What follows is a table of 8 crystals that contain potassium. For each, the birefringence, static permittivity and formation energy come from calculations with PBEsol, carried out in VASP 6.6.1.

```
crystal	structure	birefringence, extraordinary less ordinary index	static relative permittivity	formation energy (eV/atom)
K7NaSe4	P-43m	0.00	7.39	-1.0640
KMgBO3	P6_3/mmc	-0.07	7.94	-2.4527
K3ZnH5	I4/mcm	0.02	8.36	-0.2535
KNa3O2	Pn-3m	0.00	10.97	-1.1290
KNbO3	R-3	-0.35	11.76	-2.6207
KLuS2	R-3m	-0.31	12.02	-1.8820
KLi2Sb	Heusler	0.00	16.80	-0.5174
CsKNb2O6	R3m	-0.15	21.48	-2.5328
```

The highest formation energy belongs to K3ZnH5 (-0.2535 eV/atom), while KNbO3 has the lowest (-2.6207 eV/atom). As a rule of thumb, the formation energy follows the birefringence here. A crystal whose birefringence is higher mostly has a formation energy that is higher. One exception is KMgBO3. Its birefringence of -0.07 is higher than the -0.31 of KLuS2, but its formation energy, at -2.4527 eV/atom, is lower than that of KLuS2, at -1.8820 eV/atom.